## Films that contain silicon, with calculated band gap and mean nearest-neighbour distance

The band gap and mean nearest-neighbour distance listed here for 10 films that contain silicon are calculated values. We obtained them with PBE+D3(BJ) in CP2K 2026.2.

```
crystal	crystal structure	film	band gap (eV)	mean nearest-neighbour distance (Å)
SiO2(110)	rutile	8.9 Å	3.430	1.74
Ga2SiGeO7(010)	Cm	12.2 Å	1.979	1.74
Si3N4(0001)	P6_3/m	4.4 Å	1.365	1.67
Ba2SiGe(010)	–	8 Å, Si at the surface	0.000	2.96
SrSi(100)	Cmcm	9.6 Å	0.000	2.81
Ba6SiGe3Pb2(010)	–	8 Å, Pb at the surface	0.000	3.04
CdSiAs2(11-20)	R3m	6.1 Å	0.000	2.43
Si2GeC(11-20)	R3m	5.3 Å	0.000	2.00
Ba6SiGe3As2(010)	–	8 Å, As at the surface	0.000	2.99
SiGeC(010)	Imm2	5.1 Å	0.000	2.02
```

The largest mean nearest-neighbour distance here is that of Ba6SiGe3Pb2(010), 3.04 Å, and the smallest is that of Si3N4(0001), 1.67 Å. The band gap and the mean nearest-neighbour distance mostly move in opposite directions: a larger band gap usually comes with a smaller mean nearest-neighbour distance. Compare SiO2(110) with Si3N4(0001). Although SiO2(110) has the larger band gap (3.430 eV, against 1.365 eV), its mean nearest-neighbour distance of 1.74 Å is larger than the 1.67 Å of Si3N4(0001).